## Density of states near the Fermi level and substitution energy of point defects in crystals that contain silicon

The table below lists the density of states near the Fermi level and substitution energy of 9 point defects in crystals that contain silicon, all calculated with PBEsol in Quantum ESPRESSO.

| crystal | crystal structure | defect | DOS within 0.4 eV of the Fermi level (states/eV per atom) | substitution energy (eV) |
|---|---|---|---|---|
| Cr3Si | Pm-3n | Ti-doped, cell of 32 atoms | 0.66 | -0.20 |
| Pt2Si | I4/mmm | Sb-doped, cell of 24 atoms | 0.25 | 2.23 |
| SiSn7 | P-43m | C-doped, cell of 32 atoms | 0.13 | 2.65 |
| Be2Si2As3P | Pm | Sb-doped, cell of 32 atoms | 0.11 | 1.18 |
| Pd2Si | I4/mmm | Au-doped, +1.5% biaxial strain in the (001) plane, cell of 24 atoms | 0.44 | 1.09 |
| NiPtSi | Imm2 | Co-doped, +3% biaxial strain in the (110) plane, cell of 24 atoms | 0.40 | 0.12 |
| Si7Ge | R3 | Sb-doped, cell of 32 atoms | 0.19 | 0.55 |
| TaSi3C4 | P3m1 | Mo-doped, cell of 32 atoms | 0.33 | 2.28 |
| ZrPt3Si4 | Pm | Nb-doped, −3% biaxial strain in the (001) plane, cell of 32 atoms | 0.44 | -0.14 |

At one end of the range sits C-doped SiSn7, whose substitution energy is 2.65 eV, and at the other end sits Ti-doped Cr3Si, with -0.20 eV. The density of states near the Fermi level and the substitution energy broadly move in opposite directions: a higher density of states near the Fermi level usually comes with a lower substitution energy. A counterexample is Mo-doped TaSi3C4, whose density of states near the Fermi level (0.33 states/eV per atom) is higher than that of Sb-doped Be2Si2As3P (0.11 states/eV per atom) but whose substitution energy (2.28 eV) is higher than the value for Sb-doped Be2Si2As3P (1.18 eV).

The defect energies refer to neutral defects, with atoms exchanged with the pure elements.